### Calculated net spin moment per atom, density of states near the Fermi level and surface energy: films that contain cobalt

Here you find 10 films that contain cobalt. For each of them, the net spin moment per atom, density of states near the Fermi level and surface energy were calculated with PBEsol in FLEUR, and the table shows the results.

| crystal | crystal structure | film | net moment per atom (μB) | DOS within 0.2 eV of the Fermi level (states/eV per atom) | surface energy (J/m²) |
|---|---|---|---|---|---|
| CoO(001) | rock salt | 6.2 Å | 1.43 | 1.70 | 0.709 |
| CoNiPt2(110) | Pmmm | 6.4 Å | 0.87 | 1.30 | 2.064 |
| CoNi(110) | P4/mmm | 10.3 Å | 1.24 | 1.26 | 2.820 |
| CoNi2(0001) | CdI2 type | 18.0 Å | 1.01 | 1.24 | 2.223 |
| TiCo3(111) | Cu3Au type | 6.1 Å | 0.75 | 1.11 | 2.653 |
| Co3Pt(111) | Cu3Au type | 8.3 Å | 1.44 | 1.07 | 2.215 |
| FeCoPt2(110) | Pmmm | 8.7 Å | 1.40 | 0.97 | 2.052 |
| FeCo(010) | Cmmm | 16.0 Å | 2.19 | 0.94 | 2.666 |
| Mn2CoAu(110) | P4/mmm | 6.3 Å | 2.28 | 0.75 | 1.883 |
| CoSi2(110) | P4/mmm | 7.6 Å | 0.00 | 0.41 | 1.350 |

If you sort the crystals by density of states near the Fermi level, the net spin moment per atom column shows no clear pattern. The net spin moment per atom ranges from 0.00 μB for CoSi2(110) to 2.28 μB for Mn2CoAu(110).